# Exercise: density and density of states at the Fermi level for a set of crystals of two elements

In the table, 7 crystals of two elements appear with their density and density of states at the Fermi level. Each value was calculated with LDA in the unnamed code.

```
crystal,density (g/cm³),DOS at the Fermi level (states/eV per atom)
GeSn (wurtzite),5.731,0.028
Mg3Al4 (C2/m),2.369,0.387
MgAl7 (R-3m),2.691,0.389
Al7Ga (R-3m),3.324,0.426
VC (rock salt),6.122,0.533
GeSn (NiAs type),6.914,0.533
VO (rock salt),6.525,1.081
```

At one end of the range stood GeSn (NiAs type), with a density of 6.914 g/cm³, the highest density in the table. At the other end stood Mg3Al4, with 2.369 g/cm³. As a rule, though not without exceptions, the crystals with the higher density were also those with the higher density of states at the Fermi level. One exception was GeSn (wurtzite). Its density of 5.731 g/cm³ was higher than the 2.691 g/cm³ of MgAl7, but its density of states at the Fermi level of 0.028 states/eV per atom was lower than the 0.389 states/eV per atom of MgAl7.